# Minimum direct gaps of crystals of space group P-3m1 that contain oxygen

Using VASP at the LDA level, we obtain the minimum direct gaps for 6 crystals of space group P-3m1 that contain oxygen. The table below summarizes them. The geometries rest on PBEsol, with which we relax each crystal before the calculations reported here. The mean atomic mass does not come from the calculations. It follows directly from the formula.

| crystal | minimum direct gap (eV) | mean atomic mass (u) |
|---|---|---|
| YScAl2O6 | 4.2 | 28 |
| TiGeO4 | 3.0 | 31 |
| AlInCu2O4 | 1.4 | 42 |
| Y2SO2 | 3.2 | 48 |
| La2O3 | 3.8 | 65 |
| Lu2O3 | 3.8 | 80 |

YScAl2O6 shows the largest minimum direct gap in the table (4.2 eV), while AlInCu2O4 shows the smallest (1.4 eV). Knowing the mean atomic mass of a crystal in this table tells little about its minimum direct gap.